Crystals of space group P4mm: minimum direct gaps

This file covers 8 crystals of space group P4mm. Their minimum direct gaps are results of calculations with LDA in SIESTA, not measured values. The geometries used here were obtained from an earlier relaxation with PBE. Unlike the other columns, the mean atomic mass is obtained from the formula alone.

| crystal | mean atomic mass (u) | minimum direct gap (eV) |
|---|---|---|
| K2TaNbO6 | 44.80 | 2.29 |
| ScAlGa2N4 | 33.43 | 0.76 |
| BaTiO3 | 46.64 | 2.29 |
| SrSn2PbO6 | 62.82 | 1.28 |
| SrHf2PbO6 | 74.78 | 3.32 |
| ScAlIn2N4 | 44.70 | 0.69 |
| PbZrO3 | 69.28 | 2.58 |
| Ba2ZrTiO6 | 50.97 | 1.95 |

Within the table, the minimum direct gap is largest for SrHf2PbO6, at 3.32 eV, and smallest for ScAlIn2N4, at 0.69 eV. Across the table, the minimum direct gap mostly rises with the mean atomic mass, though not in every case. One case that departs from this is SrSn2PbO6, whose mean atomic mass of 62.82 u exceeds the 44.80 u of K2TaNbO6, while its minimum direct gap of 1.28 eV is smaller than the 2.29 eV of K2TaNbO6. Averaged over the 3 crystals that contain lead, the minimum direct gap is 2.39 eV, while the remaining crystals average 1.60 eV. K2TaNbO6 and ScAlIn2N4 differ little in the mean atomic mass, at 44.80 u and 44.70 u, but their minimum direct gap, 2.29 eV and 0.69 eV, is distinctly different.